## Net spin moments per atom of crystals that contain manganese

For 6 crystals that contain manganese, the net spin moments per atom given below were obtained from LDA calculations performed with VASP. The crystal structures had previously been relaxed with PBE. Unlike the other columns, the mean atomic mass is determined by the formula alone and is not a result of the calculations.

| crystal | structure | mean atomic mass (u) | net moment per atom (μB) |
|---|---|---|---|
| MnZnTeSe | P3m1 | 81.72 | 1.15 |
| MnCu2 | Pnma | 60.68 | 0.00 |
| Mn3SnC | R-3m | 59.11 | 0.00 |
| La2MnAlO6 | P4/mmm | 45.57 | 0.35 |
| V2MnCdO7 | C2 | 34.66 | 0.45 |
| VMnO4 | P2_1/c | 28.31 | 0.55 |

In the present data, the net spin moment per atom gives no reliable indication of the mean atomic mass.